Table of defect formation energy, maximum shift of a host atom and gap between filled and empty levels for point defects in crystals that contain tellurium

This table covers 8 point defects in crystals that contain tellurium. For each crystal it gives defect formation energy, maximum shift of a host atom and gap between filled and empty levels. The values come from PBE calculations run in Quantum ESPRESSO 7.5.

```
crystal     crystal structure                                                                      defect  defect formation energy (eV)  max. shift of a host atom (Å)  gap between filled and empty levels (eV)
PbTe                rock salt                                            F interstitial, cell of 33 atoms                        -1.934                           0.26                                      0.00
ZnCd4Te3S2                R3m                  S-on-Te antisite (next to 3 Cd and 1 Zn), cell of 30 atoms                        -0.556                           0.28                                      0.07
Pb4TeSeS2                 R3m  S-on-Se antisite, −2% biaxial strain in the (0001) plane, cell of 32 atoms                         0.033                           0.08                                      0.29
Ge4TeSe2S                 R3m                           Se-on-Ge antisite (site 2 of 4), cell of 32 atoms                         1.314                           0.30                                      0.08
SnPb2TeS2                P3m1                                            S interstitial, cell of 25 atoms                         1.371                           0.95                                      0.26
Pd2TeSe3                 P2_1                                  Se vacancy (site 2 of 3), cell of 23 atoms                         1.509                           0.67                                      0.32
ZnTe                 wurtzite                                                Te vacancy, cell of 35 atoms                         1.981                           1.34                                      1.24
Cd4Te2SeS                P3m1                                 Cd vacancy (next to 4 Te), cell of 31 atoms                         2.118                           0.29                                      0.00
```

In this table, a higher defect formation energy tends to go with a larger maximum shift of a host atom. The tendency has exceptions. The tendency does not hold for every pair. For the Cd vacancy in Cd4Te2SeS, the defect formation energy is higher than for the S interstitial in SnPb2TeS2 (2.118 eV and 1.371 eV), but the maximum shift of a host atom is smaller (0.29 Å and 0.95 Å). All defects are treated as neutral. The defect energies assume that atoms are exchanged with the pure elements.